This table holds the Fermi velocity and formation energy of 11 crystals of space group P3m1. The numbers come from PBEsol calculations run in Quantum ESPRESSO. The mean atomic mass is taken from the formula. It is not a result of the calculations.

| crystal | mean atomic mass (u) | mean Fermi velocity (×10⁵ m/s) | formation energy (eV/atom) |
|---|---|---|---|
| HgGeBi2 | 172.8 | 4.36 | 0.280 |
| PdPtSnSb | 135.5 | 7.19 | -0.514 |
| CrFeTeSe | 78.6 | 3.00 | -0.024 |
| NiAuPdSn | 120.2 | 4.80 | -0.057 |
| TaNbP2 | 84.0 | 2.21 | -0.149 |
| Al2RhIr | 87.3 | 4.49 | -0.322 |
| LiCuO2 | 25.6 | 1.26 | -0.995 |
| CuPtIrRu | 138.0 | 4.14 | 0.065 |
| AlWN2 | 59.7 | 2.47 | -0.716 |
| ScBP2 | 29.4 | 2.57 | -0.247 |
| Co2IN | 64.7 | 2.22 | 0.305 |

- LiCuO2 has the lowest Fermi velocity of all entries. PdPtSnSb has the highest Fermi velocity.
- Compare the Fermi velocity and mean atomic mass columns. Mostly, where the Fermi velocity is higher, the mean atomic mass is higher too.
- Not all crystals follow it. ScBP2 has a higher Fermi velocity than TaNbP2, 2.57 ×10⁵ m/s versus 2.21 ×10⁵ m/s. Its mean atomic mass, however, is lower: 29.4 u versus 84.0 u.

These calculations do not show whether all of these crystals can be made. Some exist only on paper.